Calculations with MACE-MPA-0 in MACE gave the density and mean nearest-neighbour distance of 12 crystals of space group I4_1md that contain oxygen, which are collected in the table below. No calculation was needed for the mean atomic mass, which was derived from the formula of each crystal.

```
crystal  density (g/cm³)  mean atomic mass (u)  mean nearest-neighbour distance (Å)
IrWO4             10.453                    73                               2.0063
Ba2O3              5.481                    65                               2.2085
HfSnO4             7.860                    60                               2.0928
TaCrO4             7.293                    49                               1.9754
TaVO4              7.082                    49                               1.9912
ZrSnO4             5.805                    46                               2.1035
HfSiO4             7.271                    45                               1.8194
NbNO               5.028                    41                               1.9631
TiSnO4             5.481                    38                               1.9825
NbCrO4             5.085                    35                               1.9685
TiGeO4             5.000                    31                               1.9144
TiVO4              4.278                    27                               1.9336
```

The mean nearest-neighbour distance ranged from 1.8194 Å for HfSiO4 to 2.2085 Å for Ba2O3. On the whole, where the mean nearest-neighbour distance was larger, the mean atomic mass was higher too. One exception was NbCrO4, whose mean nearest-neighbour distance of 1.9685 Å was larger than the 1.8194 Å of HfSiO4, while its mean atomic mass, 35 u, was lower than that of HfSiO4, 45 u. Another such case was found for ZrSnO4 and IrWO4. Of the two, ZrSnO4 had the larger mean nearest-neighbour distance, at 2.1035 Å compared with 2.0063 Å for IrWO4, but its mean atomic mass was lower, at 46 u against 73 u.